Computed band gaps for crystals of space group F-43m

We calculated the band gaps of 9 crystals of space group F-43m. The calculations used PBE and were run in Quantum ESPRESSO 7.5. The formula alone gives the mean atomic mass. No calculation was needed for it.

```
crystal	band gap (eV)	mean atomic mass (u)
MgAl4CdO8	3.489	26.6
RbClO4	5.250	30.8
NaIO4	1.817	35.6
KIO4	1.990	38.3
SrNbCrPbO6	0.739	53.6
AlCoNiRu	0.000	61.4
MoBrO	0.000	64.0
CsRbPtCl6	1.938	69.6
AlCuAgRh	0.000	75.3
```

Crystals with a larger band gap mostly have a lower mean atomic mass. Compare CsRbPtCl6 with SrNbCrPbO6. The band gap is 1.938 eV for CsRbPtCl6 and 0.739 eV for SrNbCrPbO6. The mean atomic mass is 69.6 u for CsRbPtCl6 and 53.6 u for SrNbCrPbO6, so it is higher for the crystal with the larger band gap. The 6 crystals that contain oxygen have a mean band gap of 2.214 eV. The others have a mean of 0.646 eV.